Each row of the table below is one of 19 point defects in crystals that contain barium. The columns give the change in volume per atom, distance to the site's neighbours and density of states near the Fermi level, which we calculated with PBE in VASP.

| crystal | crystal structure | defect | change in volume (%) | mean distance to neighbours (Å) | DOS within 0.4 eV of the Fermi level (states/eV per atom) |
|---|---|---|---|---|---|
| Ba3C | P6_3/mcm | 16.7% Zr | −11.18 | 2.083 | 1.03 |
| BaCaSi4 | P2/m | Y-doped, cell of 24 atoms | −3.77 | 3.086 | 0.27 |
| Ba3N | P6_3/mcm | Y-doped, cell of 24 atoms | −2.98 | 2.193 | 0.93 |
| BaGa4Cu3 | P4/mmm | 8.33% Co | −1.11 | 2.482 | 0.46 |
| BaMg2Al2 | Cm | Si-doped, cell of 30 atoms | −1.06 | 2.775 | 0.53 |
| BaHfCCl | R3m | 14.3% Sr | −0.81 | 2.772 | 0.36 |
| BaSrRu2O6 | Imm2 | 16.7% N | −0.75 | 1.806 | 0.40 |
| BaGaCu2 | R-3m | 25% Ge | −0.66 | 2.519 | 0.50 |
| BaCaAl8 | Cmmm | K-doped, cell of 40 atoms | −0.52 | 3.493 | 0.28 |
| BaYCu2O5 | P4/mmm | Li-doped, cell of 36 atoms | −0.28 | 2.047 | 0.45 |
| Ba2NbRuO6 | P4/mmm | 8.33% N | −0.04 | 1.978 | 0.29 |
| Ba2LaAg3O7 | Pmmm | 7.14% N | 0.14 | 2.004 | 0.35 |
| Ba2HfTaO6 | P4/mmm | 8.33% N | 0.16 | 2.007 | 0.13 |
| BaSrHfTaO6 | F-43m | Sn-doped, cell of 40 atoms | 0.51 | 2.078 | 0.18 |
| BaCuP | P6_3/mmc | 12.5% Zn | 0.65 | 2.462 | 0.27 |
| BaReO3 | cubic perovskite | 25% Nb | 1.10 | 2.018 | 0.47 |
| Ba2NbFeO6 | P4/mmm | 8.33% F | 2.12 | 2.211 | 0.22 |
| Ba2LaTaCu2O8 | P4/mmm | F-doped, cell of 28 atoms | 3.11 | 2.135 | 0.09 |
| Ba2Ti6O13 | C2/m | 3.85% Cl | 3.28 | 2.401 | 0.24 |

- The density of states near the Fermi level was highest for Ba3C with 16.7% Zr at 1.03 states/eV per atom and lowest for F-doped Ba2LaTaCu2O8 at 0.09 states/eV per atom.
- The change in volume per atom and the density of states near the Fermi level tended to move in opposite directions. Crystals whose change in volume per atom was larger mostly had a density of states near the Fermi level that was lower.
- The trend did not hold for every pair. BaReO3 with 25% Nb had the larger change in volume per atom (1.10 % against −3.77 %), yet its density of states near the Fermi level (0.47 states/eV per atom) was higher than that of Y-doped BaCaSi4 (0.27 states/eV per atom).
- The mean density of states near the Fermi level was 0.13 states/eV per atom for the 3 crystals that contain tantalum and 0.44 states/eV per atom for all the others.